Surface energy and work function of films with (100) faces

Each row gives the calculated surface energy and work function of one of 16 films with (100) faces (PBEsol, GPAW 26.7.0).

```
crystal,crystal structure,film,surface energy (J/m²),work function (eV)
SrCuPbO3(100),Imm2,7.0 Å,0.58,2.64
BaMg2Pb2(100),P4/nmm,4.9 Å,0.62,3.33
SrScSi4(100),I-4m2,6.3 Å,0.83,3.61
NbMo(100),Cmmm,12.8 Å,3.36,3.83
Hf3Ge2(100),P4/mbm,14.2 Å,2.37,3.95
YMn2GeC(100),Cmcm,7.4 Å,2.22,4.02
Hf4ZnAu(100),C2/m,5.7 Å,2.79,4.02
YVAl6(100),I4mm,8.0 Å,1.41,4.21
Zr4As4C(100),I4/mmm,7.0 Å,0.78,4.21
CoRuSi2(100),P2_1,13.7 Å,2.67,4.52
CoPdGe2(100),Pmn2_1,6.8 Å,1.65,4.58
CuAgRu(100),I4mm,5.2 Å,1.64,4.61
TaNbN2(100),Imm2,8.7 Å,3.58,4.86
WP(100),Pnma,11.4 Å,2.52,4.98
HfNi4W(100),C2/m,11.7 Å,2.62,4.99
TiZnTe4(100),P2/m,11.8 Å,0.08,5.09
```

No clear link between surface energy and work function appears in these values.